Using UPET with PET-OMat-S, the transverse speeds of sound were computed for 8 crystals of space group C2/m that contain copper. The table below summarises the results. Unlike the other columns, the mean atomic mass was taken from the formula rather than calculated.

| crystal | mean atomic mass (u) | transverse speed of sound (km/s) |
|---|---|---|
| V2Co3Cu3 | 59 | 3.04 |
| InCo2CuO4 | 45 | 3.09 |
| ZnCuS2 | 48 | 2.10 |
| Al2Cu2Pt | 75 | 2.27 |
| Al2NiCu3O6 | 33 | 3.89 |
| AlNi2Cu3O6 | 36 | 3.14 |
| InCuSe2 | 84 | 1.74 |
| CoCu2 | 62 | 2.63 |

Of the crystals in the table, Al2NiCu3O6 had the highest transverse speed of sound, at 3.89 km/s, and InCuSe2 the lowest, at 1.74 km/s. A lower transverse speed of sound was usually found in the crystals whose mean atomic mass was higher. This tendency did not hold for CoCu2 and ZnCuS2. Although CoCu2 had the higher mean atomic mass (62 u against 48 u), its transverse speed of sound of 2.63 km/s was higher than the 2.10 km/s of ZnCuS2. A mean transverse speed of sound of 3.37 km/s was found for the 3 crystals that contain oxygen, against 2.36 km/s for the rest.